## Hafnium-doped crystals: gap between filled and empty levels and change in volume per atom

Calculations with PBE+D3(BJ) in VASP 6.6.1 give the gap between filled and empty levels and change in volume per atom shown here. The set holds 10 hafnium-doped crystals.

```json
[
  {"crystal": "BiSbS3", "crystal structure": "Cm", "defect": "Hf-doped, cell of 30 atoms", "gap between filled and empty levels (eV)": 0.000, "change in volume (%)": -1.6},
  {"crystal": "Sn3Se4S2", "crystal structure": "P3m1", "defect": "Hf-doped, cell of 36 atoms", "gap between filled and empty levels (eV)": 0.327, "change in volume (%)": -0.4},
  {"crystal": "PtSn2Se6", "crystal structure": "P-3m1", "defect": "Hf-doped, cell of 36 atoms", "gap between filled and empty levels (eV)": 0.000, "change in volume (%)": -0.4},
  {"crystal": "ZrSn2S6", "crystal structure": "P-3m1", "defect": "Hf-doped, cell of 36 atoms", "gap between filled and empty levels (eV)": 0.890, "change in volume (%)": -0.1},
  {"crystal": "ZrSnSe3S", "crystal structure": "Cm", "defect": "Hf-doped, cell of 36 atoms", "gap between filled and empty levels (eV)": 0.384, "change in volume (%)": 0.0},
  {"crystal": "ZrSn2Se2S4", "crystal structure": "P3m1", "defect": "Hf-doped, cell of 36 atoms", "gap between filled and empty levels (eV)": 0.495, "change in volume (%)": 0.0},
  {"crystal": "SnS2", "crystal structure": "CdI2 type", "defect": "Hf-doped, −2.4% biaxial strain in the (0001) plane, cell of 27 atoms", "gap between filled and empty levels (eV)": 1.226, "change in volume (%)": 0.1},
  {"crystal": "MoSnS4", "crystal structure": "P-6m2", "defect": "Hf-doped, −2% biaxial strain in the (0001) plane, cell of 24 atoms", "gap between filled and empty levels (eV)": 0.023, "change in volume (%)": 0.6},
  {"crystal": "KNbCl6", "crystal structure": "P2_1", "defect": "Hf-doped, cell of 32 atoms", "gap between filled and empty levels (eV)": 0.000, "change in volume (%)": 0.9},
  {"crystal": "WMoO4", "crystal structure": "P-6m2", "defect": "Hf-doped, cell of 24 atoms", "gap between filled and empty levels (eV)": 0.000, "change in volume (%)": 2.0}
]
```

Split the table in two. The 7 crystals that contain sulfur average 0.478 eV in gap between filled and empty levels, the others 0.000 eV. Knowing the gap between filled and empty levels of a crystal here does not help predict its change in volume per atom.